**The density of states near the Fermi level and work function of films with (101) faces**

The table lists the density of states near the Fermi level and work function of 8 films with (101) faces. The values were calculated with WC in GPAW 26.7.0. All structures were first relaxed with PBE. The values were then calculated on these structures.

```
crystal        crystal structure                    film  DOS within 0.2 eV of the Fermi level (states/eV per atom)  work function (eV)
PdPt(101)                 P4/mmm                  11.4 Å                                                      2.055                5.54
CuO(101)                P4_2/mmc                  10.3 Å                                                      0.615                5.54
FeNi2Ru(101)                   –  8 Å, Ru at the surface                                                      1.207                5.28
WSi2(101)                 I4/mmm                  12.0 Å                                                      0.437                5.08
FeNi(101)                      –  8 Å, Fe at the surface                                                      0.931                4.99
Al2Cu(101)                I4/mcm                   3.8 Å                                                      0.505                4.49
Ti3H4F2(101)                   –   8 Å, F at the surface                                                      0.558                4.30
Ti3H4Cl2(101)                  –  8 Å, Cl at the surface                                                      0.423                3.85
```

Most crystals with a larger work function also show a higher density of states near the Fermi level. The tendency does not hold for WSi2(101) and Ti3H4F2(101). The work function of WSi2(101) is larger: 5.08 eV against 4.30 eV. But its density of states near the Fermi level is lower: 0.437 states/eV per atom against 0.558 states/eV per atom. Of the crystals in the table, PdPt(101) has the highest density of states near the Fermi level, at 2.055 states/eV per atom. Ti3H4Cl2(101) has the lowest, at 0.423 states/eV per atom.